### Calculated work function and mean nearest-neighbour distance of films that contain tin

For 14 films that contain tin, I calculated the work function and mean nearest-neighbour distance with PBEsol as implemented in the unnamed code. The results are collected in the following table.

| crystal | crystal structure | film | work function (eV) | mean nearest-neighbour distance (Å) |
|---|---|---|---|---|
| Na3Sn(100) | – | 10 Å, Na at the surface | 2.96 | 3.1943 |
| YSn3(111) | Cu3Au type | 8.1 Å | 4.08 | 3.1760 |
| InSn(010) | C2/m | 6.7 Å | 4.05 | 3.1322 |
| HfSn2(0001) | P6_222 | 7.6 Å | 4.07 | 2.9737 |
| Al2Sn(11-20) | P6_222 | 11.2 Å | 4.21 | 2.8390 |
| NiAg4AuSn2(100) | – | 9 Å, Au at the surface | 4.78 | 2.7730 |
| AuGe2Sn2(010) | – | 12 Å, Ge at the surface | 4.33 | 2.7449 |
| CuAgSn(001) | – | 13 Å, Sn at the surface | 4.54 | 2.6887 |
| InCu2Sn2(0001) | – | 13 Å, In at the surface | 4.02 | 2.6134 |
| CuAuSn2(11-20) | P-6m2 | 10.6 Å | 4.39 | 2.6029 |
| Be5Sn5Bi4Sb6(110) | – | 11 Å, Bi at the surface | 4.28 | 2.5312 |
| Mn3Fe3Sn2(0001) | – | 8 Å, Fe at the surface | 4.73 | 2.4881 |
| Mn5Al3Co10Sn2(110) | – | 10 Å, Sn at the surface | 4.65 | 2.4096 |
| GeSn2C(10-10) | P6_3mc | 13.5 Å | 4.60 | 2.3065 |

In this set, the work function is largest for NiAg4AuSn2(100) and smallest for Na3Sn(100). Crystals with a larger mean nearest-neighbour distance tend to have a smaller work function, although the trend is not without exceptions. The tendency does not hold for NiAg4AuSn2(100) and Be5Sn5Bi4Sb6(110). The mean nearest-neighbour distance of NiAg4AuSn2(100) is larger (2.7730 Å, against 2.5312 Å for Be5Sn5Bi4Sb6(110)). Its work function is larger (4.78 eV, against 4.28 eV). Likewise, Al2Sn(11-20) does not follow the trend when compared with InCu2Sn2(0001). With a mean nearest-neighbour distance of 2.8390 Å, Al2Sn(11-20) exceeds the 2.6134 Å of InCu2Sn2(0001), while its work function (4.21 eV) is larger than the 4.02 eV found for InCu2Sn2(0001).